This table collects calculated values for 16 crystals that contain magnesium. The properties shown are volume per atom and band gap, and every value comes from PBEsol calculations in VASP.

```
crystal             volume per atom (Å³)  band gap (eV)
Ca3MgO4 (Cmmm)                    12.603           3.81
Mg5ZnS6 (P31m)                    21.959           3.10
Mg4CdS5 (R3m)                     22.983           2.23
MgZnSeS (Cc)                      22.471           2.21
MgZnO2 (Ima2)                     11.855           1.74
MgZn3Se2S2 (R3m)                  21.646           1.53
MgZn3O4 (P-43m)                   11.842           1.25
Mg2ZnHgS4 (Pm)                    22.326           1.24
Mg2Cd4Te5Se (Cm)                  32.835           0.98
MgZnFe2F10 (C2)                   12.397           0.89
Mg6AsP2Br3 (R32)                  24.704           0.68
BaSr3Mg2P3Cl3 (Cm)                29.044           0.48
Mg3Sn (Cu3Au type)                21.953           0.00
MgCdCu4 (I-4m2)                   13.978           0.00
MgHgO2 (Pmn2_1)                   14.253           0.00
MgMnPtO4 (Imma)                   11.532           0.00
```

If we compare the volume per atom with the band gap, no clear pattern appears. Knowing one of them here does not tell us much about the other.

Measured band gaps are usually larger than those calculated with PBEsol.